### Single layers that contain sulfur: mean nearest-neighbour distance and ionisation energy

The table lists the mean nearest-neighbour distance and ionisation energy of 9 single layers that contain sulfur, calculated with PBE+D3(BJ) in CP2K.

| crystal | mean nearest-neighbour distance (Å) | ionisation energy (eV) |
|---|---|---|
| LuBiS2O | 2.458 | 5.03 |
| Al8Te2Se5S | 2.460 | 5.63 |
| GeSn3S8 | 2.529 | 6.90 |
| SnS2 | 2.600 | 6.94 |
| Sn3Se2S4 | 2.628 | 6.25 |
| In2TeS | 2.632 | 5.24 |
| In8Te2Se5S | 2.672 | 5.81 |
| BiSb3S6 | 2.691 | 5.85 |
| Bi2Te2S | 2.985 | 5.28 |

Knowing the mean nearest-neighbour distance of a crystal in this table does not allow a useful estimate of its ionisation energy. Of the crystals listed, Bi2Te2S has the largest mean nearest-neighbour distance, 2.985 Å, and LuBiS2O has the smallest, 2.458 Å.